Below are outward shift of the neighbours and defect formation energy for 9 potassium vacancies. The values come from PBEsol calculations run in VASP 6.6.1.

```
crystal,crystal structure,defect,mean outward shift of neighbours (Å),defect formation energy (eV)
K2NaAlF6,Fm-3m,"K vacancy, cell of 39 atoms",0.102,6.548
KMnAs,P4/nmm,"K vacancy, cell of 23 atoms",-0.028,1.044
K2S,antifluorite,"K vacancy, cell of 23 atoms",0.125,2.842
KGa3,I-4m2,"K vacancy (19-fold site), cell of 23 atoms",-0.071,0.951
K3Ca2SbO6,Fddd,"K vacancy (site 2 of 2), cell of 23 atoms",0.051,3.127
KHg2,Imma,"K vacancy, cell of 23 atoms",-0.042,1.286
KPd2O3,R-3m,"K vacancy, cell of 23 atoms",0.051,2.607
KYSO,Pmm2,"K vacancy, cell of 31 atoms",0.001,2.283
KCl,rock salt,"K vacancy, cell of 31 atoms",0.110,5.327
```

- The outward shift of the neighbours ranges from -0.071 Å for the K vacancy in KGa3 to 0.125 Å for the K vacancy in K2S.
- Sorting by outward shift of the neighbours brings out a trend. A larger outward shift of the neighbours generally means a higher defect formation energy.
- The tendency does not always hold. For the K vacancy in K2S, the outward shift of the neighbours is larger than for the K vacancy in K2NaAlF6 (0.125 Å against 0.102 Å), and still its defect formation energy is lower (2.842 eV against 6.548 eV).

For these energies, the defects carry no charge and atoms are exchanged with the pure elements.